**The maximum gap near the Fermi level, defect formation energy and maximum atomic spin moment of point defects in crystals that contain oxygen**

None of the numbers below were measured. The maximum gap near the Fermi level, defect formation energy and maximum atomic spin moment of these 8 point defects in crystals that contain oxygen were calculated with r2SCAN in VASP.

```
crystal    crystal structure                                      defect  max. gap near the Fermi level (eV)  defect formation energy (eV)  max. spin moment of an atom (μB)
MgO                 wurtzite                Mg vacancy, cell of 47 atoms                                 3.6                           3.6                              0.45
Na6BrClO2              Fm-3m                Br vacancy, cell of 39 atoms                                 1.5                           4.5                              0.02
MgZnO2                  C2/m  Zn vacancy (site 1 of 2), cell of 23 atoms                                 3.0                           4.9                              0.22
Li2SiO3               Cmc2_1         Li-on-Si antisite, cell of 36 atoms                                 4.9                          10.2                              1.07
Cd2SnO4                 Pbam                Sn vacancy, cell of 27 atoms                                 0.4                          11.3                              0.71
Y2ScAlO6                  R3   Y vacancy (site 2 of 2), cell of 39 atoms                                 4.8                          13.3                              0.57
LuNbO4                  P2/c                Lu vacancy, cell of 23 atoms                                 2.5                          15.2                              0.45
Zr3TiO8                I-42m  Zr vacancy (8-fold site), cell of 23 atoms                                 2.3                          17.5                              0.64
```

Whatever the maximum atomic spin moment, the maximum gap near the Fermi level seems to go its own way in this table. No crystal in the table exceeds the maximum gap near the Fermi level of the Li-on-Si antisite in Li2SiO3, at 4.9 eV, and none falls below that of the Sn vacancy in Cd2SnO4, at 0.4 eV. Defect energies here describe neutral defects, where atoms are exchanged with the pure elements.